### Data set: point defects in crystals that contain tungsten and their change in volume per atom, distance to the site's neighbours and substitution energy

The change in volume per atom, distance to the site's neighbours and substitution energy of 8 point defects in crystals that contain tungsten are given below. These values come from calculations with r2SCAN in the unnamed code.

| crystal | crystal structure | defect | change in volume (%) | mean distance to neighbours (Å) | substitution energy (eV) |
|---|---|---|---|---|---|
| WN | WC type | Co-doped, cell of 36 atoms | -0.5 | 2.256 | -1.10 |
| Pt2W | Immm | Nb-doped, cell of 27 atoms | 0.5 | 2.791 | -1.35 |
| W2MoN3 | P-6m2 | Se-doped, +2% biaxial strain in the (0001) plane, cell of 24 atoms | 2.8 | 2.413 | 4.45 |
| WSiGe | Cm | Ga-doped, cell of 45 atoms | 0.0 | 2.676 | -0.38 |
| W2Mo3Si3 | Ibam | Ge-doped, cell of 32 atoms | 0.5 | 2.593 | 1.12 |
| W3Si5Ge | Fmm2 | Mo-doped, cell of 27 atoms | 0.0 | 2.625 | -0.51 |
| WSi2 | P6_222 | Al-doped, cell of 27 atoms | 0.6 | 2.636 | -0.45 |
| BaWO4 | I4_1/a | Cs-doped, cell of 24 atoms | 4.2 | 2.954 | 6.21 |

The change in volume per atom ranges from -0.5 % for Co-doped WN to 4.2 % for Cs-doped BaWO4. So Cs-doped BaWO4 has the largest value, and Co-doped WN has the smallest. Compare any two crystals in the table. In most cases, the one with the larger change in volume per atom also has the higher substitution energy. An exception to the trend: Nb-doped Pt2W has a larger change in volume per atom than Ga-doped WSiGe (0.5 % against 0.0 %), but a lower substitution energy (-1.35 eV against -0.38 eV). Every defect in this exercise is neutral. The defect energies are taken relative to the pure elements.